# Calculated volume per atom and density of crystals of space group I-4m2 that contain nitrogen

For 7 crystals of space group I-4m2 that contain nitrogen I have computed the volume per atom and density with MACE-MPA-0, using MACE. The results are collected in the table below.

\begin{tabular}{lrr}
\hline
crystal & volume per atom (Å³) & density (g/cm³) \\
\hline
WMoN & 12.2 & 13.34 \\
Ta2Mo2CN & 12.7 & 12.64 \\
Ta2Nb2SiN2 & 13.9 & 10.31 \\
La3Ti2N3O4 & 13.5 & 6.36 \\
In5AsP2N2 & 22.3 & 5.50 \\
AlIn2Sb2N & 26.1 & 5.44 \\
Ga3As2N & 19.1 & 5.41 \\
\hline
\end{tabular}

Of the crystals in the table, WMoN has the highest density, 13.34 g/cm³, and Ga3As2N the lowest, 5.41 g/cm³. On the whole, crystals with a larger volume per atom have a lower density, although there are exceptions. I note an exception in Ta2Nb2SiN2 and La3Ti2N3O4. Although Ta2Nb2SiN2 has a larger volume per atom (13.9 Å³) than La3Ti2N3O4 (13.5 Å³), its density of 10.31 g/cm³ is higher than the 6.36 g/cm³ found for La3Ti2N3O4. The higher density of Ta2Nb2SiN2 compared with La3Ti2N3O4 comes entirely from the mass of its atoms. Its mean atomic mass is 86.26 u, whereas that of La3Ti2N3O4 is 51.54 u, and this outweighs the larger volume per atom of Ta2Nb2SiN2.